Outward shift of the neighbours and defect formation energy of gallium vacancies

The following table holds calculated values. It gives the outward shift of the neighbours and defect formation energy for 12 gallium vacancies. The calculations used PBEsol in GPAW.

| crystal | crystal structure | defect | mean outward shift of neighbours (Å) | defect formation energy (eV) |
|---|---|---|---|---|
| Ga3AlAs4 | Pmm2 | Ga vacancy (site 2 of 2), cell of 31 atoms | -0.262 | 3.5 |
| Ga3InAs4 | Amm2 | Ga vacancy (site 2 of 2), cell of 31 atoms | -0.255 | 3.2 |
| GaInAs2 | R3m | Ga vacancy, cell of 27 atoms | -0.273 | 3.2 |
| Ga5BAs6 | Pmm2 | Ga vacancy (site 2 of 3), cell of 23 atoms | -0.264 | 2.9 |
| Ga4SnSe7 | Pc | Ga vacancy (site 3 of 4), cell of 23 atoms | -0.168 | 2.7 |
| Al3GaBiAs3 | R3m | Ga vacancy, cell of 31 atoms | -0.227 | 2.7 |
| Ga8Se5S3 | – | Ga vacancy (site 1 of 8), sheet, cell of 31 atoms | -0.313 | 2.6 |
| GaAs | zinc blende | Ga vacancy, cell of 53 atoms | -0.262 | 2.4 |
| GaSb | I-4m2 | Ga vacancy, +3% biaxial strain in the (001) plane, cell of 31 atoms | -0.314 | 2.2 |
| Ga3Bi2As | Imm2 | Ga vacancy (next to 2 As and 2 Bi), cell of 29 atoms | -0.312 | 1.6 |
| TiGa3 | I4/mmm | Ga vacancy (site 2 of 2), cell of 35 atoms | -0.044 | 1.3 |
| YGa3 | Cu3Au type | Ga vacancy, cell of 31 atoms | -0.028 | 0.5 |

No crystal in the table has a defect formation energy above that of the Ga vacancy in Ga3AlAs4, which is 3.5 eV. None has a defect formation energy below that of the Ga vacancy in YGa3, which is 0.5 eV. Sorting these crystals by defect formation energy gives no clear pattern in the outward shift of the neighbours. Of the crystals in the table, 7 contain arsenic. For these, the defect formation energy averages 2.8 eV. For the rest, it averages 1.9 eV.

These defects are uncharged. Their energies refer to atoms exchanged with the pure elements.